# Carbon interstitials and their maximum atomic spin moment and maximum shift of a host atom

This table covers 9 carbon interstitials. For each crystal it gives the maximum atomic spin moment and maximum shift of a host atom. The values come from calculations with PBE in the unnamed code.

\begin{tabular}{lrrrr}
\hline
crystal & crystal structure & defect & max. spin moment of an atom (μB) & max. shift of a host atom (Å) \\
\hline
Fe & I4/mmm & C interstitial, cell of 33 atoms & 1.786 & 0.136 \\
FeGe & P6/mmm & C interstitial, cell of 37 atoms & 1.805 & 1.092 \\
Ni3Pt & Cu3Au type & C interstitial, cell of 33 atoms & 0.693 & 0.052 \\
BaEuSi4 & P-3m1 & C interstitial, cell of 25 atoms & 6.661 & 0.697 \\
FeNiPt & Cm & C interstitial, cell of 37 atoms & 2.938 & 0.153 \\
C & diamond & C interstitial, cell of 33 atoms & 0.249 & 0.629 \\
SiC & P6\_3mc & C interstitial, cell of 73 atoms & 0.217 & 0.670 \\
Ta4Co2N & Fd-3m & C interstitial, cell of 29 atoms & 0.653 & 0.091 \\
Mn3Fe3Ge2 & Amm2 & C interstitial, cell of 33 atoms & 2.031 & 0.140 \\
\hline
\end{tabular}

The C interstitial in FeGe has the largest maximum shift of a host atom, with 1.092 Å. The C interstitial in Ni3Pt has the smallest, with 0.052 Å. In this table the maximum atomic spin moment and the maximum shift of a host atom show no clear relation.